Here are the density of states near the Fermi level and mean nearest-neighbour distance I calculated for 18 films with (110) faces, using PBEsol as implemented in GPAW.

| crystal | crystal structure | film | DOS within 0.2 eV of the Fermi level (states/eV per atom) | mean nearest-neighbour distance (Å) |
|---|---|---|---|---|
| Sn(110) | I4_1/amd | 12.4 Å | 0.57 | 2.9957 |
| AuPt(110) | P4/mmm | 7.9 Å | 0.84 | 2.7712 |
| TiGa(110) | P4/mmm | 21.6 Å | 0.81 | 2.7677 |
| BaGe2(110) | I4_1/amd | 8.4 Å | 0.43 | 2.7450 |
| TaW(110) | – | 9 Å, Ta at the surface | 0.61 | 2.7269 |
| TaW3(110) | Fm-3m | 6.7 Å | 1.00 | 2.6995 |
| W(110) | – | 9 Å, W at the surface | 0.71 | 2.6716 |
| MnPt(110) | P4/mmm | 10.1 Å | 0.70 | 2.6444 |
| Ta2NbIr(110) | Heusler | 4.5 Å | 1.06 | 2.6310 |
| MgNi(110) | CsCl type | 12.8 Å | 0.53 | 2.5680 |
| LiZn(110) | CsCl type | 6.4 Å | 0.34 | 2.5596 |
| MnInNi2(110) | Heusler | 6.3 Å | 0.66 | 2.4992 |
| GaFe3(110) | Fm-3m | 4.0 Å | 1.07 | 2.4081 |
| MnCo2Si(110) | Heusler | 5.9 Å | 0.83 | 2.3577 |
| TaNb2CN2(110) | I4mm | 8.8 Å | 0.44 | 2.1428 |
| TaNbC2(110) | P4/mmm | 4.5 Å | 0.39 | 2.1304 |
| ZrTi2CN2(110) | I4mm | 4.4 Å | 0.46 | 2.0794 |
| ZrVC2(110) | P4/mmm | 4.4 Å | 0.63 | 2.0617 |

The density of states near the Fermi level ranges from 0.34 states/eV per atom for LiZn(110) up to 1.07 states/eV per atom for GaFe3(110). As far as this table goes, the mean nearest-neighbour distance shows no clear dependence on the density of states near the Fermi level. Averaged over the 4 crystals that contain carbon, the density of states near the Fermi level is 0.48 states/eV per atom, compared with 0.73 states/eV per atom for the rest.